Films with (100) faces: mean nearest-neighbour distance, minimum direct gap and ionisation energy

Each of the 14 films with (100) faces in the table was calculated with PBEsol in VASP, and the table gives the resulting mean nearest-neighbour distance, minimum direct gap and ionisation energy.

| crystal | crystal structure | film | mean nearest-neighbour distance (Å) | minimum direct gap (eV) | ionisation energy (eV) |
|---|---|---|---|---|---|
| YSc2InN4(100) | I4/mmm | 11.6 Å | 2.245 | 0.9 | 3.82 |
| K2S3(100) | Cmc2_1 | 7.1 Å | 2.484 | 1.7 | 4.68 |
| Ga2In3SbAs4(100) | Imm2 | 8.5 Å | 2.542 | 0.7 | 4.74 |
| GaInAs2(100) | – | 12 Å, As at the surface | 2.485 | 0.9 | 5.00 |
| Li3Al2GaO6(100) | C2/m | 13.0 Å | 1.900 | 2.5 | 5.05 |
| Zn5TeSe2S2(100) | Imm2 | 4.0 Å | 2.316 | 1.9 | 5.19 |
| GaAlN2(100) | Pmn2_1 | 4.7 Å | 1.840 | 1.6 | 5.53 |
| LaScO3(100) | Pnma | 8.7 Å | 2.109 | 3.6 | 5.70 |
| NaInTeSe(100) | C2/m | 12.0 Å | 2.798 | 1.6 | 5.72 |
| BaZrS3(100) | Pnma | 10.6 Å | 2.589 | 0.9 | 5.82 |
| BaTa2O6(100) | Pbam | 12.2 Å | 2.004 | 3.4 | 5.87 |
| HfO2(100) | – | 8 Å, O at the surface | 1.990 | 4.0 | 7.19 |
| ZrO2(100) | – | 8 Å, O at the surface | 2.021 | 3.6 | 7.34 |
| MgF2(100) | rutile | 4.6 Å | 1.920 | 6.6 | 9.43 |

On the whole, minimum direct gap and ionisation energy rise together in this table: where the minimum direct gap is larger, the ionisation energy is mostly higher too. A departure from this pattern is seen for Li3Al2GaO6(100) and BaZrS3(100). Their minimum direct gaps are 2.5 eV and 0.9 eV, so Li3Al2GaO6(100) has the larger minimum direct gap, but the ionisation energies are 5.05 eV and 5.82 eV, so the ionisation energy of Li3Al2GaO6(100) is lower. The same kind of deviation appears for Zn5TeSe2S2(100) and NaInTeSe(100). With 1.9 eV, Zn5TeSe2S2(100) has the larger minimum direct gap of the two (against 1.6 eV for NaInTeSe(100)), and yet its ionisation energy of 5.19 eV is lower than the value of 5.72 eV for NaInTeSe(100). The 4 crystals that contain indium have a mean minimum direct gap of 1.0 eV, compared with 3.0 eV for the others.